Below you find the minimum direct gaps of 7 crystals that contain silicon. None of these values were measured. They were calculated with r2SCAN0 in VASP 6.6.1. Before these calculations, the structures were relaxed. The method used for that step was PBEsol. The mean atomic mass was not computed by the program. It is simply worked out from the formula.

```
crystal,mean atomic mass (u),minimum direct gap (eV)
Cs2SiTe4 (P-1),114.90,2.8
Si3Sb4O12 (I-43d),40.17,6.4
SnSiO4 (I4_1md),35.13,5.6
SnSiO4 (F-43m),35.13,6.1
ZrSiO4 (P2),30.55,7.4
Si2SnO6 (C2),30.10,6.6
Si2CO6 (C2),18.24,9.7
```

- The minimum direct gap is largest for Si2CO6. Its value is 9.7 eV. The minimum direct gap is smallest for Cs2SiTe4. Its value is 2.8 eV.
- The mean atomic mass and the minimum direct gap tend to move in opposite directions. Where the mean atomic mass is higher, the minimum direct gap is usually smaller. A few crystals may not follow this.
- Take Si3Sb4O12 and SnSiO4 (I4_1md) as a counterexample. Their mean atomic mass values are 40.17 u and 35.13 u. Their minimum direct gap values are 6.4 eV and 5.6 eV. So Si3Sb4O12 has the higher mean atomic mass, but its minimum direct gap is larger.